## Results for crystals that contain silicon: density, shear modulus and density of states near the Fermi level

I computed the density, shear modulus and density of states near the Fermi level for 8 crystals that contain silicon with r2SCAN, using GPAW, and collect the results in the following table.

```
crystal	structure	density (g/cm³)	shear modulus (GPa)	DOS within 0.2 eV of the Fermi level (states/eV per atom)
TaNbSi2	P4/mmm	8.08	74	0.587
LiPd2Si	Heusler	7.92	45	0.397
HfTaSi2	P4/mmm	9.61	67	0.478
SiGe	rock salt	4.74	35	0.417
SiPb3	P-4m2	7.61	12	0.211
TaSi	rock salt	10.25	80	0.538
Si3Sn	P3m1	3.59	52	0.054
NiSi2	fluorite	4.86	58	0.273
```

In this table TaSi has the highest shear modulus, 80 GPa, and SiPb3 the lowest, 12 GPa. In most cases, the crystal with the higher shear modulus also has the higher density of states near the Fermi level. The tendency does not hold for Si3Sn and SiGe: although the shear modulus of Si3Sn (52 GPa) is higher than that of SiGe (35 GPa), the density of states near the Fermi level of Si3Sn (0.054 states/eV per atom) is lower than that of SiGe (0.417 states/eV per atom).